For 9 films with (11-20) faces, I ran r2SCAN calculations in GPAW and collected the ionisation energy, electron affinity, surface energy and minimum direct gap in the table below.

| crystal | crystal structure | film | ionisation energy (eV) | electron affinity (eV) | surface energy (J/m²) | minimum direct gap (eV) |
|---|---|---|---|---|---|---|
| InAlSb2(11-20) | P3m1 | 6.7 Å | 5.202 | 4.43 | 0.49 | 1.192 |
| CaBe2As2(11-20) | P-3m1 | 5.8 Å | 4.353 | 3.23 | 0.77 | 1.446 |
| CsLiS(11-20) | P6_3/mmc | 8.5 Å | 3.791 | 1.17 | 0.33 | 2.617 |
| CdHgS2(11-20) | R3m | 4.1 Å | 5.965 | 4.04 | 0.30 | 1.924 |
| Al2PN(11-20) | P3m1 | 3.5 Å | 5.976 | 2.89 | 0.42 | 3.166 |
| MgSe(11-20) | wurtzite | 4.2 Å | 6.675 | 2.95 | 0.45 | 3.862 |
| AlGa2Sb3(11-20) | P3m1 | 4.4 Å | 5.165 | 3.77 | 0.49 | 1.611 |
| CdHgSeS(11-20) | R3m | 6.5 Å | 5.791 | 4.27 | 0.34 | 1.516 |
| MgCdS2(11-20) | P3m1 | 8.2 Å | 6.599 | 3.62 | 0.52 | 2.976 |

InAlSb2(11-20) sits at the low end with a minimum direct gap of 1.192 eV, and MgSe(11-20) at the high end with 3.862 eV. There is a tendency for the electron affinity to be smaller where the minimum direct gap is larger. The trend breaks for CdHgS2(11-20) and CaBe2As2(11-20). Although CdHgS2(11-20) has the larger minimum direct gap of the two (1.924 eV and 1.446 eV), its electron affinity is larger, at 4.04 eV against 3.23 eV. The same happens with MgSe(11-20) and CsLiS(11-20). Although MgSe(11-20) has the larger minimum direct gap, 3.862 eV against 2.617 eV, its electron affinity of 2.95 eV is larger than that of CsLiS(11-20), which is 1.17 eV.